Calculated values of net spin moments per atom for 12 crystals that contain oxygen follow. Method: HSE06. Program: the unnamed code. All structures had been relaxed with PBEsol prior to the calculations. The mean atomic mass requires no calculation beyond the formula.

```
crystal     structure  net moment per atom (μB)  mean atomic mass (u)
VO2            rutile                       0.3                    28
ZnNi2O4        spinel                       0.3                    35
NiO         rock salt                       1.0                    37
Co3TeO6            R3                       0.9                    40
FeTeO4           Cmmm                       0.7                    41
SrCaZrRuO6        I-4                       0.2                    42
EuGaO3           C2/m                       1.2                    54
Sr3ZrOsO7        I4mm                       0.1                    55
Ba2ZrRuO6       Fm-3m                       0.2                    56
VPbO3            P4mm                       0.2                    61
ScFeBi2O6          R3                       0.5                    61
PrSmO3           P3m1                       1.4                    68
```

No clear relation between the mean atomic mass and the net spin moment per atom is seen in this table. Mean net spin moment per atom: 0.2 μB for the 3 crystals that contain zirconium, 0.7 μB for the rest. For EuGaO3 and Sr3ZrOsO7 the mean atomic mass agrees closely (54 u, 55 u), while the net spin moment per atom differs clearly (1.2 μB, 0.1 μB). Of all entries, PrSmO3 shows the largest net spin moment per atom (1.4 μB) and Sr3ZrOsO7 the smallest net spin moment per atom (0.1 μB).